The table lists 18 point defects in crystals that contain sulfur with their substitution energy, maximum gap near the Fermi level and distance to the site's neighbours, calculated with PBEsol in VASP.

| crystal | crystal structure | defect | substitution energy (eV) | max. gap near the Fermi level (eV) | mean distance to neighbours (Å) |
|---|---|---|---|---|---|
| TlBiSeS | R3m | Pt-doped, cell of 28 atoms | 1.787 | 0.21 | 2.73 |
| PbSO3 | P2_1/m | Ga-doped, cell of 30 atoms | 1.701 | 1.64 | 2.71 |
| ZnS | P6_3mc | Br-doped, cell of 48 atoms | 2.048 | 1.76 | 2.62 |
| Zn2GaCuS4 | I-42m | Sn-doped, cell of 32 atoms | 1.796 | 0.56 | 2.56 |
| Li3NbS4 | P-43m | Ag-doped, cell of 32 atoms | 1.661 | 2.49 | 2.53 |
| Cd2SeS | P3m1 | Mg-doped, cell of 36 atoms | −1.481 | 0.59 | 2.51 |
| Cd3Se2S | R3 | P-doped, cell of 24 atoms | 2.188 | 0.58 | 2.49 |
| Zn4Be2Se3S3 | Cm | Cl-doped, cell of 36 atoms | 1.761 | 1.80 | 2.46 |
| K3NaS2O8 | P-3m1 | Sr-doped, cell of 42 atoms | 1.259 | 5.14 | 2.45 |
| Al2CdS4 | spinel | P-doped, cell of 28 atoms | 2.585 | 1.82 | 2.45 |
| Zn2TeS | R3m | Cu-doped, cell of 28 atoms | 0.932 | 0.43 | 2.41 |
| ZnCo2S4 | spinel | Al-doped, cell of 28 atoms | −0.390 | 0.30 | 2.28 |
| Zn5TeS4 | R3m | P-doped, cell of 30 atoms | 1.774 | 0.78 | 2.28 |
| CdS2 | Pa-3 | Se-doped, cell of 24 atoms | 0.165 | 1.02 | 2.22 |
| ZnCu2GeS4 | I-4 | Si-doped, cell of 32 atoms | −0.822 | 0.82 | 2.16 |
| NaS | P6_3/mmc | P-doped, +1% biaxial strain in the (0001) plane, cell of 32 atoms | 1.782 | 0.66 | 2.15 |
| PtS | P4_2/mmc | N-doped, cell of 32 atoms | 2.898 | 0.44 | 2.11 |
| K2SnAs2S6 | P-3 | Si-doped, cell of 33 atoms | 0.348 | 0.90 | 2.06 |

The distance to the site's neighbours of Pt-doped TlBiSeS, 2.73 Å, is the largest distance to the site's neighbours in the table. At the other end stands Si-doped K2SnAs2S6 with 2.06 Å. The distance to the site's neighbours is of no clear help in judging the substitution energy for these crystals. The 4 crystals that contain selenium have a mean distance to the site's neighbours of 2.55 Å, the others one of 2.36 Å. Defect energies are given for neutral defects, with atoms exchanged with the pure elements.